### Crystals that contain tellurium and their density, volume per atom and formation energy

We calculated the density, volume per atom and formation energy of 9 crystals that contain tellurium. The method was rev-vdW-DF2. The calculations ran in VASP 6.6.1. Note the difference between the columns. The mean atomic mass follows from the formula, not from the calculations.

| crystal | structure | density (g/cm³) | volume per atom (Å³) | formation energy (eV/atom) | mean atomic mass (u) |
|---|---|---|---|---|---|
| HfNb2Te6 | P-31m | 7.7 | 27.2 | -0.54 | 126 |
| NbMo3Te8 | P-6m2 | 7.6 | 25.6 | -0.30 | 117 |
| ZrHfTeSeS2 | Cm | 6.0 | 25.0 | -1.40 | 90 |
| Hg2SnTeSe2 | P3m1 | 8.5 | 26.2 | -0.19 | 134 |
| SnSb2Te4 | R-3m | 6.4 | 32.6 | -0.18 | 125 |
| Ga2TeS2 | I4_1md | 4.3 | 25.6 | -0.63 | 66 |
| ReSnTe4 | P2/m | 8.0 | 28.1 | 0.03 | 136 |
| GaSb3Te2S4 | Cm | 5.2 | 26.0 | -0.31 | 82 |
| ZnSnTe2 | Pmn2_1 | 5.6 | 32.9 | -0.20 | 110 |

Crystals with a larger volume per atom mostly have a higher formation energy as well. Not every pair follows the trend. For HfNb2Te6, the volume per atom is 27.2 Å³ and the formation energy is -0.54 eV/atom. For NbMo3Te8, they are 25.6 Å³ and -0.30 eV/atom. So HfNb2Te6 has the larger volume per atom but the lower formation energy. Group the crystals by whether they contain sulfur. There are 3 that do, with a mean formation energy of -0.78 eV/atom. The others have a mean formation energy of -0.23 eV/atom.